Crystals with the zinc-blende structure, density and mean nearest-neighbour distance

Table of density and mean nearest-neighbour distance, calculated with SevenNet-0 in SevenNet 0.13.0, covering 16 crystals with the zinc-blende structure. Mean atomic mass comes straight from the formula, not from the calculations.

| crystal | density (g/cm³) | mean atomic mass (u) | mean nearest-neighbour distance (Å) |
|---|---|---|---|
| PtGe | 10.00 | 134 | 2.43 |
| ZrN | 5.62 | 53 | 2.16 |
| TeSe | 4.53 | 103 | 2.91 |
| SnSb | 5.11 | 120 | 2.94 |
| ErAs | 6.15 | 121 | 2.77 |
| BeTe | 4.99 | 68 | 2.45 |
| GeC | 5.77 | 42 | 1.99 |
| CuCl | 4.15 | 49 | 2.34 |
| VN | 4.93 | 32 | 1.92 |
| TaC | 11.35 | 96 | 2.09 |
| LiCl | 1.67 | 21 | 2.39 |
| CdTe | 5.47 | 120 | 2.87 |
| SiSn | 4.40 | 73 | 2.62 |
| ZnSe | 5.07 | 72 | 2.49 |
| CuSe | 5.68 | 71 | 2.38 |
| ScN | 3.33 | 29 | 2.12 |

- SnSb has the largest mean nearest-neighbour distance, at 2.94 Å. VN has the smallest, at 1.92 Å.
- There is a general tendency here for a higher mean atomic mass to go with a larger mean nearest-neighbour distance.
- The trend fails for TaC and LiCl. Although the mean atomic mass of TaC is higher (96 u, against 21 u), its mean nearest-neighbour distance is smaller, at 2.09 Å against 2.39 Å.